Comparing minimum direct gaps across crystals with the wurtzite structure

Below, the table shows the minimum direct gaps of 6 crystals with the wurtzite structure, as we calculate them with TPSS in Quantum ESPRESSO 7.5. For the geometry, we rely on a prior relaxation with r2SCAN. The mean atomic mass does not come from the calculations. It follows directly from the chemical formula.

```
crystal,mean atomic mass (u),minimum direct gap (eV)
CdS,72.2,1.359
ZnO,40.7,0.917
BP,20.9,3.000
MgO,20.2,3.705
SiC,20.0,4.150
LiF,13.0,8.352
```

As a rule, the table shows a lower mean atomic mass for crystals whose minimum direct gap is larger. The trend breaks for CdS and ZnO. Although the minimum direct gap of CdS is larger (1.359 eV, compared with 0.917 eV for ZnO), the mean atomic mass of CdS is higher (72.2 u, compared with 40.7 u). The minimum direct gap ranges from 0.917 eV for ZnO up to 8.352 eV for LiF.